## Defect formation energy, density of states near the Fermi level and maximum shift of a host atom of point defects in crystals that contain gallium

The table lists the defect formation energy, density of states near the Fermi level and maximum shift of a host atom of 12 point defects in crystals that contain gallium. All values were calculated with PBEsol in VASP.

```
crystal,crystal structure,defect,defect formation energy (eV),DOS within 0.4 eV of the Fermi level (states/eV per atom),max. shift of a host atom (Å)
GaRu,P4/mmm,"Ga vacancy, −1.5% biaxial strain in the (001) plane, cell of 31 atoms",3.2,0.948,0.1
AlGa3As2N2,Cmm2,"Al vacancy, cell of 31 atoms",2.4,0.218,0.5
LaGa2,Cmmm,"O interstitial, −2.4% biaxial strain in the (11-20) plane, cell of 25 atoms",-3.8,0.510,0.4
Al3Ga3PN5,P3m1,"P-on-N antisite (site 1 of 5), cell of 36 atoms",2.8,0.105,0.6
GaIn2Sb3,P3m1,"Sb-on-In antisite (site 1 of 2), +2% biaxial strain in the (0001) plane, cell of 24 atoms",1.3,0.184,0.1
Ga3SbAsP,P3m1,"Sb vacancy, cell of 23 atoms",1.9,0.122,0.5
Ga3PN2,P3m1,"N vacancy (site 1 of 4), cell of 35 atoms",1.9,0.143,1.0
AlGaMo6,Pm-3,"Ga vacancy, cell of 31 atoms",3.8,0.471,0.1
ZnAl2Ga2Pt,R3m,"Ga vacancy (4-fold site), cell of 23 atoms",1.2,0.367,0.2
Be2AlGaIr4,R-3m,"Ir vacancy (next to 1 Al, 4 Be and 3 Ga), cell of 31 atoms",2.0,0.359,0.2
Sc6AlGaC2,P4/mmm,"Ga interstitial, cell of 31 atoms",1.4,0.347,1.1
Ga3Sb2P,P3m1,"P vacancy, cell of 23 atoms",2.2,0.269,2.0
```

Of all entries, the defect formation energy of the Ga vacancy in AlGaMo6 is highest (3.8 eV). That of the O interstitial in LaGa2 is lowest (−3.8 eV). The defect formation energy and the maximum shift of a host atom are not related in any clear way here. The defects carry no charge. Energies are stated for exchange of atoms with the pure elements.